Density of states near the Fermi level and distance to the site's neighbours of point defects in crystals that contain gold

This table holds density of states near the Fermi level and distance to the site's neighbours of 15 point defects in crystals that contain gold. Each value is an HSE06 result from the unnamed code.

```
crystal    crystal structure                      defect  DOS within 0.4 eV of the Fermi level (states/eV per atom)  mean distance to neighbours (Å)
Ti3Au                  Pm-3n  Pd-doped, cell of 64 atoms                                                       0.65                           2.8194
Nb3Au2                I4/mmm  Ti-doped, cell of 25 atoms                                                       0.52                           3.0191
TiAu                  P4/nmm  Zn-doped, cell of 32 atoms                                                       0.37                           2.9627
LaNiAuSn2               Cmme  As-doped, cell of 30 atoms                                                       0.32                           2.6566
In3Au4Sn3               P3m1                    8.33% Pt                                                       0.31                           2.7875
K2AuBr4               P4/mmm  Rb-doped, cell of 28 atoms                                                       0.30                           3.5356
In2Au           antifluorite  Ag-doped, cell of 24 atoms                                                       0.30                           2.8868
Au                       fcc  Sc-doped, cell of 27 atoms                                                       0.29                           2.9006
AuSn               NiAs type                    6.25% Si                                                       0.27                           2.6703
NbAu2                 P6/mmm  Ta-doped, cell of 27 atoms                                                       0.25                           2.9765
Au5Sn                    R32                      20% Ga                                                       0.24                           3.0883
AgAu3                 I4/mmm  In-doped, cell of 32 atoms                                                       0.24                           2.9389
Ag3Au                 I4/mmm  Hg-doped, cell of 32 atoms                                                       0.23                           2.9524
CuAu                  P4/mmm  Ag-doped, cell of 32 atoms                                                       0.22                           2.7691
Cu3Au             Cu3Au type  Pt-doped, cell of 32 atoms                                                       0.21                           2.6367
```

Sorting by density of states near the Fermi level does not bring out any clear order in distance to the site's neighbours. 0.65 states/eV per atom for Pd-doped Ti3Au is the highest density of states near the Fermi level listed. The lowest is 0.21 states/eV per atom, for Pt-doped Cu3Au.